The following 14 films with (11-20) faces were calculated with PBEsol+D3(BJ) in VASP 6.6.1, and the table gives their band gap, ionisation energy and electron affinity. The crystal structures had been relaxed with PBE before these calculations.

| crystal | crystal structure | film | band gap (eV) | ionisation energy (eV) | electron affinity (eV) |
|---|---|---|---|---|---|
| Hg5Te3Se2(11-20) | R3m | 9.2 Å | 0.628 | 5.2 | 4.537 |
| Ga5As2P3(11-20) | R3m | 7.9 Å | 1.119 | 5.2 | 4.094 |
| K2Ge2CS(11-20) | P3m1 | 7.0 Å | 0.330 | 1.6 | 1.275 |
| Al2InN3(11-20) | P3m1 | 9.8 Å | 1.109 | 5.3 | 4.166 |
| Bi(11-20) | R-3m | 6.9 Å | 0.155 | 4.5 | 4.332 |
| Ga2BiAs(11-20) | P3m1 | 6.5 Å | 0.252 | 4.7 | 4.432 |
| Cd2SeS(11-20) | P3m1 | 8.6 Å | 1.641 | 6.0 | 4.358 |
| Al2CS(11-20) | R3m | 6.9 Å | 1.071 | 4.9 | 3.809 |
| MgZnSe2(11-20) | P3m1 | 8.3 Å | 2.292 | 6.1 | 3.775 |
| ZnCdTe2(11-20) | R3m | 4.5 Å | 2.077 | 5.5 | 3.409 |
| CdZnS2(11-20) | R3m | 8.0 Å | 1.890 | 6.1 | 4.183 |
| AlInAs2(11-20) | R3m | 8.4 Å | 1.195 | 5.2 | 4.007 |
| Al2InP2N(11-20) | P3m1 | 7.5 Å | 1.133 | 5.3 | 4.189 |
| ZnCdO2(11-20) | P3m1 | 6.9 Å | 0.900 | 5.9 | 4.977 |

The band gap ranges from 0.155 eV for Bi(11-20) to 2.292 eV for MgZnSe2(11-20). The ionisation energy and the band gap broadly rise together: a higher ionisation energy usually comes with a larger band gap. A counterexample is ZnCdO2(11-20) against AlInAs2(11-20): its ionisation energy is higher (5.9 eV against 5.2 eV), but its band gap of 0.900 eV is smaller than the 1.195 eV of AlInAs2(11-20).